## Crystals of three elements: volume per atom, density of states near the Fermi level and density

Using VASP 6.6.1 with PBEsol, we calculated the volume per atom, density of states near the Fermi level and density for 9 crystals of three elements. The table shows what came out. The mean atomic mass in the table is not a result of the calculations. It follows directly from the formula.

| crystal | structure | volume per atom (Å³) | mean atomic mass (u) | DOS within 0.2 eV of the Fermi level (states/eV per atom) | density (g/cm³) |
|---|---|---|---|---|---|
| CsFe2As2 | I4/mmm | 20.9 | 79 | 0.84 | 6.28 |
| LuPtSn2 | P4/mmm | 20.6 | 152 | 0.47 | 12.27 |
| Au2PdSn | Heusler | 17.5 | 155 | 0.46 | 14.68 |
| Al6PtIr2 | Pmmm | 17.0 | 82 | 0.40 | 8.02 |
| Al3InCu2 | Fmm2 | 15.7 | 54 | 0.35 | 5.70 |
| AlPd2Si2 | P-3m1 | 15.3 | 59 | 0.40 | 6.40 |
| TiAl2Pd3 | P-3m1 | 14.5 | 70 | 0.38 | 8.02 |
| ScHfNi4 | F-43m | 13.2 | 76 | 0.67 | 9.62 |
| AlNiCu | Imma | 12.2 | 50 | 0.50 | 6.74 |

Of the crystals in the table, CsFe2As2 has the largest volume per atom, at 20.9 Å³, and AlNiCu has the smallest volume per atom, at 12.2 Å³. The mean atomic mass and the volume per atom mostly rise together here. The tendency does not hold everywhere. Compare ScHfNi4 and Al3InCu2: the mean atomic mass is 76 u for ScHfNi4 and 54 u for Al3InCu2, while the volume per atom is 13.2 Å³ for ScHfNi4 and 15.7 Å³ for Al3InCu2, so the volume per atom of ScHfNi4 is smaller. The mean volume per atom is 14.9 Å³ for the 5 crystals that contain aluminium and 18.1 Å³ for those that do not.